Crystals of four elements compared by density, volume per atom and formation energy

Calculations with MACE-MPA-0 in MACE give the density, volume per atom and formation energy of 19 crystals of four elements, collected in the table below. Unlike the other columns, the mean atomic mass needs no calculation, since the formula alone fixes it.

| crystal | structure | density (g/cm³) | volume per atom (Å³) | mean atomic mass (u) | formation energy (eV/atom) |
|---|---|---|---|---|---|
| MnCoNi2B2 | Fmm2 | 7.93 | 8.831 | 42.1 | −0.2815 |
| Al2SnPbO6 | I-42m | 7.23 | 10.933 | 47.6 | −2.1014 |
| GaCd4CuO6 | P2/m | 7.32 | 12.834 | 56.6 | −1.1262 |
| Al6Co2RhRu3 | P2/m | 7.30 | 12.997 | 57.2 | −0.7195 |
| MnCoNi3Pt3 | P4mm | 13.68 | 13.284 | 109.4 | −0.1178 |
| TiTaCo3Ru3 | P4mm | 11.06 | 13.306 | 88.6 | −0.1952 |
| Ti2NiCu3W2 | I4mm | 10.60 | 13.958 | 89.1 | 0.0113 |
| TiV2WGe8 | C222 | 8.35 | 15.160 | 76.2 | −0.1862 |
| Sr2NbBiO6 | I4/m | 6.19 | 15.384 | 57.3 | −2.5688 |
| NaLaPb2O6 | Amm2 | 7.18 | 15.552 | 67.2 | −1.6962 |
| TiSnPbC | P3m1 | 7.49 | 21.390 | 96.4 | 0.7207 |
| NaTiCu3Se4 | P-43m | 4.61 | 23.109 | 64.2 | −0.6957 |
| Zn4TeSeS2 | P-42m | 4.71 | 23.439 | 66.5 | −0.6601 |
| Li2ScInS4 | P222_1 | 2.67 | 23.503 | 37.7 | −1.2764 |
| HfPtTe2Se2 | P2/m | 7.86 | 27.701 | 131.1 | −0.6163 |
| Mg4Te2SeS | Pm | 3.24 | 29.714 | 57.9 | −1.0756 |
| MgCd2TeSe2 | Cmc2_1 | 4.74 | 31.221 | 89.1 | −0.7762 |
| ZnCdHgTe3 | Cm | 6.13 | 34.354 | 126.9 | −0.3866 |
| Ca2GaCuTe4 | I-42m | 4.13 | 36.368 | 90.5 | −0.7657 |

Where the volume per atom is larger, the density is mostly lower. The tendency has exceptions, among them TiV2WGe8 and Al2SnPbO6. Although the volume per atom of TiV2WGe8 is larger, at 15.160 Å³ against 10.933 Å³, its density is higher: 8.35 g/cm³ against 7.23 g/cm³.

Despite the larger volume per atom of TiV2WGe8, its density exceeds that of Al2SnPbO6. The reason is that its atoms average 76.2 u, compared with 47.6 u for Al2SnPbO6. Looking at density alone, MnCoNi3Pt3 leads with 13.68 g/cm³, and Li2ScInS4 trails with 2.67 g/cm³. Calculations of this kind cannot tell whether all of these crystals can actually be made, and some of them exist only on paper.